The table lists the density of states near the Fermi level, maximum atomic spin moment and degree of spin polarisation near the Fermi level of 9 crystals of space group P6_3/mmc, calculated with PW91 in FLEUR. Prior to these calculations, the crystal structures were relaxed with PBEsol. Unlike the other columns, the mean atomic mass was derived from the formula.

<table>
<tr><th>crystal</th><th>DOS within 0.2 eV of the Fermi level (states/eV per atom)</th><th>mean atomic mass (u)</th><th>max. spin moment of an atom (μB)</th><th>degree of spin polarisation (%)</th></tr>
<tr><td>GaFe3</td><td>0.719</td><td>59.3</td><td>2.151</td><td>8.98</td></tr>
<tr><td>Co</td><td>0.883</td><td>58.9</td><td>1.673</td><td>64.65</td></tr>
<tr><td>FeGe</td><td>1.070</td><td>64.2</td><td>1.878</td><td>58.98</td></tr>
<tr><td>InCoCu</td><td>0.609</td><td>79.1</td><td>1.162</td><td>35.20</td></tr>
<tr><td>Fe3Ge</td><td>0.657</td><td>60.0</td><td>2.111</td><td>25.18</td></tr>
<tr><td>CoCuPt</td><td>1.238</td><td>105.9</td><td>1.888</td><td>74.28</td></tr>
<tr><td>MnFeGe</td><td>0.762</td><td>61.1</td><td>2.323</td><td>23.67</td></tr>
<tr><td>FeNiGe</td><td>1.041</td><td>62.4</td><td>2.103</td><td>52.86</td></tr>
<tr><td>Ni</td><td>1.702</td><td>58.7</td><td>0.666</td><td>79.65</td></tr>
</table>

The highest density of states near the Fermi level in the table is found for Ni, with 1.702 states/eV per atom. The lowest density of states near the Fermi level is that of InCoCu, with 0.609 states/eV per atom. With some exceptions, the crystals with a higher density of states near the Fermi level are also those with a higher degree of spin polarisation near the Fermi level. GaFe3 and InCoCu do not follow this trend. GaFe3 has the higher density of states near the Fermi level (0.719 states/eV per atom against 0.609 states/eV per atom), but its degree of spin polarisation near the Fermi level is lower (8.98 % against 35.20 %).